This table reports the density of states near the Fermi level and defect formation energy of 11 point defects in crystals that contain nitrogen, calculated with PBEsol using GPAW 26.7.0.

\begin{tabular}{lrrrr}
\hline
crystal & crystal structure & defect & DOS within 0.4 eV of the Fermi level (states/eV per atom) & defect formation energy (eV) \\
\hline
ScCu2IN2 & P-6m2 & N vacancy, cell of 23 atoms & 0.477 & -0.677 \\
TaNbN & P3m1 & Nb-on-Ta antisite, cell of 27 atoms & 0.431 & -0.048 \\
Ta2NbN3 & Amm2 & Ta-on-Nb antisite, cell of 30 atoms & 0.107 & 0.064 \\
Ta4CN & P-3m1 & C-on-N antisite, cell of 24 atoms & 0.334 & 0.767 \\
Al5AsP2N2 & R3m & Cu interstitial, cell of 31 atoms & 0.143 & 0.988 \\
V2N & P-31m & B interstitial, cell of 28 atoms & 0.638 & 1.334 \\
HfN & rock salt & H interstitial, cell of 33 atoms & 0.277 & 1.461 \\
TaNbN2 & P-3m1 & Nb vacancy, cell of 31 atoms & 0.280 & 2.404 \\
ZrHfTiN3 & P3m1 & N vacancy (next to 3 Ti and 3 Zr), cell of 23 atoms & 0.379 & 3.190 \\
Ti2Mo2CN & I-4m2 & N vacancy, cell of 29 atoms & 0.712 & 3.397 \\
InN & rock salt & C interstitial, cell of 33 atoms & 0.129 & 3.909 \\
\hline
\end{tabular}

Comparing the defect formation energy with the density of states near the Fermi level across the table reveals no systematic trend. At the upper end of the range of defect formation energy lies the C interstitial in InN with 3.909 eV, and at the lower end the N vacancy in ScCu2IN2 with −0.677 eV. In these calculations the defects carry no charge, and the energies are referenced to the pure elements, with which atoms are exchanged.